The table below lists the Fermi velocities of 9 crystals of space group R3m, as I calculated them with r2SCAN in VASP. All calculations start from structures that I relaxed earlier with PBE. Unlike the other columns, the mean atomic mass comes from the formula, not from the calculations.

```
crystal  mean atomic mass (u)  mean Fermi velocity (×10⁵ m/s)
HfNbSiC                    78                            3.59
ZnSiSbP                    62                            4.62
Hg2BiCl                   161                            3.28
HgSnBi2                   184                            5.14
CoPtSeO                    87                            4.28
EuTlSeS                   117                            1.84
TiNbSiC                    45                            4.32
ZrNbSiC                    56                            3.52
AlCuAg                     66                            9.39
```

The mean atomic mass and the Fermi velocity do not appear to be related in any clear way here.